For this table we took 13 crystals that contain lead and ran r2SCAN+rVV10 calculations in VASP 6.6.1 to get their minimum direct gap, mean nearest-neighbour distance and formation energy.

| crystal | structure | minimum direct gap (eV) | mean nearest-neighbour distance (Å) | formation energy (eV/atom) |
|---|---|---|---|---|
| Ag2PbBiI | P3m1 | 0.716 | 2.93 | -0.07 |
| HfPbO3 | cubic perovskite | 2.899 | 2.22 | -2.88 |
| Sn3PbO4 | Cm | 1.836 | 2.15 | -1.30 |
| GePb5O8 | P-1 | 2.727 | 2.04 | -1.38 |
| HgPbSe2 | Cm | 1.114 | 2.68 | -0.31 |
| PbTe | zinc blende | 1.313 | 3.13 | -0.19 |
| SnPbF4 | C222_1 | 3.446 | 2.20 | -2.50 |
| HfTiPb2O6 | P4/mmm | 1.976 | 2.14 | -2.76 |
| SnPbO2 | Pmma | 0.554 | 2.23 | -1.39 |
| ZnCdPb2O4 | P4mm | 1.854 | 2.18 | -1.21 |
| ZnPbSe2 | Cm | 1.366 | 2.51 | -0.54 |
| MgCdPb2O4 | P4mm | 1.976 | 2.18 | -1.53 |
| GeSnPb2F8 | P4mm | 3.849 | 2.23 | -2.48 |

As a tendency rather than a strict rule, the crystals with the higher formation energies had the smaller minimum direct gaps. One exception was ZnPbSe2 against SnPbO2. ZnPbSe2 had the higher formation energy (-0.54 eV/atom against -1.39 eV/atom), yet its minimum direct gap was larger, 1.366 eV against 0.554 eV. For GePb5O8 and SnPbO2 the formation energy was practically the same (-1.38 eV/atom and -1.39 eV/atom), while the minimum direct gap was not, with 2.727 eV for GePb5O8 and 0.554 eV for SnPbO2.